Calculated elastic constant C12 and density are given for 13 crystals of space group P-6. The calculations used PET-OMat-S and were run in UPET 0.3.1.

\begin{tabular}{lrr}
\hline
crystal & C12 (GPa) & density (g/cm³) \\
\hline
Ca3Ag3SbP2 & 39 & 5.3 \\
CaCuGeSe3 & 53 & 4.8 \\
Zr6SiSnB & 74 & 6.6 \\
Zr3Co3SiGe2 & 102 & 7.5 \\
Ti3Co3SiGe2 & 107 & 6.7 \\
Hf3Co3SiGe2 & 111 & 10.9 \\
TaNbP2 & 147 & 7.7 \\
HfNbN2 & 177 & 10.2 \\
ZrTa2N3 & 185 & 11.3 \\
ZrTa2Nb2WN6 & 208 & 10.7 \\
Ru6SiGe2 & 211 & 10.1 \\
TaCrN2 & 238 & 10.5 \\
VMo2N3 & 272 & 7.7 \\
\hline
\end{tabular}

Of the crystals listed, VMo2N3 has the highest elastic constant C12, at 272 GPa, and Ca3Ag3SbP2 the lowest, at 39 GPa. In general, the density is higher where the elastic constant C12 is higher. The relation is a tendency, not a rule. A counterexample is VMo2N3 against Hf3Co3SiGe2: its elastic constant C12 is higher (272 GPa against 111 GPa), but its density of 7.7 g/cm³ is lower than the 10.9 g/cm³ of Hf3Co3SiGe2.